## The maximum atomic spin moments of crystals of space group Pmc2_1

For 10 crystals of space group Pmc2_1, the table gives the maximum atomic spin moments. These are calculated values, obtained with r2SCAN in VASP 6.6.1. The structures used here come from an earlier relaxation with PBE+U. The mean atomic mass is included for reference and follows from the formula, not from any calculation.

```
crystal	mean atomic mass (u)	max. spin moment of an atom (μB)
NaFeSnO4	37.36	4.15
TiMn3B2O8	25.88	4.56
FeNi3Si2O8	29.72	3.64
NaNiSnO4	37.77	0.96
CaCr2CdO6	35.25	2.15
Mg3VB2O8	19.53	1.03
CaLuMn2O6	42.09	3.39
RbKV2F10	29.75	0.96
VZn3B2O8	28.34	1.05
CsVF5	39.83	0.96
```

The mean atomic mass and the maximum atomic spin moment do not show any clear connection across these crystals. Taking only the 4 crystals that contain vanadium, the mean maximum atomic spin moment is 1.00 μB. The remaining crystals average 3.14 μB.